For 6 films with (001) faces I have put together the density of states near the Fermi level, mean nearest-neighbour distance and work function below. None of these numbers are measured. They come from PBE calculations run in CP2K 2026.2.

| crystal | crystal structure | film | DOS within 0.2 eV of the Fermi level (states/eV per atom) | mean nearest-neighbour distance (Å) | work function (eV) |
|---|---|---|---|---|---|
| AlNi2Sn(001) | – | 10 Å, Sn at the surface | 0.6 | 2.491 | 4.3 |
| TiAl3Pt(001) | – | 10 Å, Pt at the surface | 0.8 | 2.618 | 4.9 |
| WSiGe(001) | – | 8 Å, Ge at the surface | 0.6 | 2.640 | 4.3 |
| ReMo2(001) | Fmmm | 13.2 Å | 1.1 | 2.671 | 4.2 |
| Pt(001) | fcc | 21.8 Å | 1.9 | 2.795 | 5.7 |
| InTe(001) | rock salt | 12.6 Å | 0.4 | 3.075 | 4.3 |

InTe(001) has the largest mean nearest-neighbour distance in the table, at 3.075 Å. The smallest mean nearest-neighbour distance belongs to AlNi2Sn(001), at 2.491 Å. The mean nearest-neighbour distance does not follow the work function in any obvious way in this set.